Films that contain germanium: mean nearest-neighbour distance and electron affinity

In this exercise we work with 13 films that contain germanium, whose mean nearest-neighbour distance and electron affinity were computed at the PBEsol level in the unnamed plane-wave code.

```json
[
  {"crystal": "Ge3Pb(11-20)", "crystal structure": "P3m1", "film": "4.2 Å", "mean nearest-neighbour distance (Å)": 2.5363, "electron affinity (eV)": 4.303},
  {"crystal": "GeO2(101)", "crystal structure": "–", "film": "7 Å, O at the surface", "mean nearest-neighbour distance (Å)": 1.7854, "electron affinity (eV)": 5.069},
  {"crystal": "TiGeO4(100)", "crystal structure": "Cmmm", "film": "6.4 Å", "mean nearest-neighbour distance (Å)": 1.8270, "electron affinity (eV)": 5.180},
  {"crystal": "CdGeAsP(11-20)", "crystal structure": "R3m", "film": "8.1 Å", "mean nearest-neighbour distance (Å)": 2.4068, "electron affinity (eV)": 4.651},
  {"crystal": "HfPtGe2(100)", "crystal structure": "Pmn2_1", "film": "3.8 Å", "mean nearest-neighbour distance (Å)": 2.5303, "electron affinity (eV)": 4.128},
  {"crystal": "SiGeSnN4(100)", "crystal structure": "P2_1/m", "film": "14.2 Å", "mean nearest-neighbour distance (Å)": 1.8024, "electron affinity (eV)": 4.930},
  {"crystal": "ZnBeGeSnP4(100)", "crystal structure": "I-4", "film": "10.8 Å", "mean nearest-neighbour distance (Å)": 2.2510, "electron affinity (eV)": 4.831},
  {"crystal": "TiNiGe(110)", "crystal structure": "half-Heusler", "film": "7.9 Å", "mean nearest-neighbour distance (Å)": 2.3553, "electron affinity (eV)": 4.099},
  {"crystal": "Mg2Ge(110)", "crystal structure": "antifluorite", "film": "11.2 Å", "mean nearest-neighbour distance (Å)": 2.7226, "electron affinity (eV)": 3.838},
  {"crystal": "GeSnTe2(11-20)", "crystal structure": "R3m", "film": "8.6 Å", "mean nearest-neighbour distance (Å)": 2.8499, "electron affinity (eV)": 4.071},
  {"crystal": "Si3GeC(010)", "crystal structure": "Cm", "film": "7.1 Å", "mean nearest-neighbour distance (Å)": 2.0060, "electron affinity (eV)": 4.817},
  {"crystal": "HfNiGe(110)", "crystal structure": "half-Heusler", "film": "8.2 Å", "mean nearest-neighbour distance (Å)": 2.4330, "electron affinity (eV)": 4.052},
  {"crystal": "LiGeBO4(100)", "crystal structure": "I-4", "film": "4.5 Å", "mean nearest-neighbour distance (Å)": 1.5705, "electron affinity (eV)": 4.967}
]
```

Of all entries, GeSnTe2(11-20) shows the largest mean nearest-neighbour distance (2.8499 Å), while LiGeBO4(100) shows the smallest (1.5705 Å). Next, set electron affinity against mean nearest-neighbour distance. On the whole, the crystals with a larger electron affinity are those with a smaller mean nearest-neighbour distance. Ge3Pb(11-20) runs against this trend. Its electron affinity is larger than that of TiNiGe(110) (4.303 eV against 4.099 eV), yet its mean nearest-neighbour distance is larger (2.5363 Å against 2.3553 Å).